# Results for films with (11-20) faces: minimum direct gap and ionisation energy

For 15 films with (11-20) faces, the minimum direct gap and ionisation energy were calculated with VASP 6.6.1 at the rev-vdW-DF2 level. The results are given in the table. The geometries used were obtained from a preceding relaxation with PBEsol.

| crystal | crystal structure | film | minimum direct gap (eV) | ionisation energy (eV) |
|---|---|---|---|---|
| KYF4(11-20) | R-3m | 7.9 Å | 6.112 | 7.837 |
| AlInO3(11-20) | R3c | 10.3 Å | 1.847 | 6.857 |
| LiAlS2(11-20) | P3m1 | 11.3 Å | 2.413 | 6.204 |
| GaAlN2(11-20) | P3m1 | 9.4 Å | 2.275 | 6.048 |
| NbCuO3(11-20) | R-3c | 10.3 Å | 0.927 | 5.845 |
| ScInSe3(11-20) | P6_3/mmc | 8.6 Å | 0.992 | 5.396 |
| Pb2SeS(11-20) | R-3m | 4.3 Å | 1.743 | 4.943 |
| Si2GeC(11-20) | P3m1 | 7.0 Å | 0.456 | 4.883 |
| AlInSbP(11-20) | R3m | 10.5 Å | 0.744 | 4.864 |
| SnPbSeS(11-20) | R3m | 4.2 Å | 1.402 | 4.857 |
| Si3Ge(11-20) | R3m | 7.8 Å, H-capped | 1.208 | 4.848 |
| Al4C3(11-20) | R-3m | 5.0 Å | 0.429 | 4.835 |
| SnGeSiC(11-20) | P3m1 | 7.4 Å | 0.254 | 4.721 |
| ScAlInN3(11-20) | P3m1 | 9.4 Å | 0.396 | 4.447 |
| ScAlN2(11-20) | R-3m | 9.1 Å | 1.225 | 4.010 |

A larger minimum direct gap is, in most cases, accompanied by a higher ionisation energy. A departure from this tendency is seen for ScAlN2(11-20) and Si2GeC(11-20). Although the minimum direct gap of ScAlN2(11-20) (1.225 eV) is larger than that of Si2GeC(11-20) (0.456 eV), its ionisation energy is lower, at 4.010 eV against 4.883 eV. The 3 crystals that contain scandium have a mean ionisation energy of 4.618 eV, while the mean for the others is 5.562 eV.